Using VASP with r2SCAN, the minimum direct gaps were calculated for 11 crystals of three elements. The table shows the results. Structures were not relaxed with the method used here but earlier, with PBEsol. The mean atomic mass is not a result of the calculations. It follows directly from the formula.

```
crystal	structure	mean atomic mass (u)	minimum direct gap (eV)
LuTeF	R-3m	107.19	1.2
MgZnTe2	P3m1	86.22	2.0
RbLuS2	R-3m	81.14	3.4
Hf2GeO6	C222	58.40	5.0
Al2In3P5	R3m	55.33	1.8
Ca5Se4O	I4/mmm	53.23	2.1
Cu7AgO4	C2/m	51.39	0.7
LiTaO3	cubic perovskite	47.18	3.6
Ga2PN	Cm	46.11	0.3
Ga3InO6	R3	42.00	3.0
NaLiCl2	P4/mmm	25.21	6.5
```

The minimum direct gap and the mean atomic mass show no clear relation in this table. At the top of the range of minimum direct gap is NaLiCl2 with 6.5 eV. At the bottom is Ga2PN with 0.3 eV.